# Table of longitudinal speed of sound and Grüneisen parameter for crystals of space group Pm-3m

We calculated the longitudinal speed of sound and Grüneisen parameter of 17 crystals of space group Pm-3m with PBEsol. The runs were done in VASP 6.6.1. The table shows the results.

\begin{tabular}{lrr}
\hline
crystal & longitudinal speed of sound (km/s) & Grüneisen parameter at 300 K \\
\hline
Cs3RbI4 & 2.1 & 1.623 \\
Rb4I3Br & 2.3 & 1.732 \\
CsRb3Br4 & 2.5 & 1.645 \\
Rb4ICl3 & 2.8 & 1.891 \\
YPb3S4 & 3.6 & 2.321 \\
Ba4Se3S & 3.8 & 1.493 \\
Ba4TeS3 & 3.9 & 1.670 \\
La4SbP3 & 4.7 & 1.573 \\
SrCa3Se4 & 4.8 & 1.500 \\
KNa3F4 & 5.4 & 1.915 \\
Sc3PbB & 5.5 & 1.301 \\
Y4SbP3 & 5.6 & 1.530 \\
Mg8Si3Pb & 5.8 & 1.379 \\
Ti3NbH8 & 6.0 & 1.012 \\
ScHf3N4 & 6.7 & 1.741 \\
Zr4PN3 & 7.6 & 2.526 \\
Co3NiSi8 & 7.6 & 1.655 \\
\hline
\end{tabular}

- For KNa3F4, the longitudinal speed of sound is 5.4 km/s and the Grüneisen parameter is 1.915. For Sc3PbB, they are 5.5 km/s and 1.301. So the longitudinal speed of sound matches closely, but the Grüneisen parameter clearly differs.
- Knowing the longitudinal speed of sound does not help to predict the Grüneisen parameter in this set.
- The 4 crystals that contain rubidium have a mean longitudinal speed of sound of 2.4 km/s. The others have a mean of 5.5 km/s.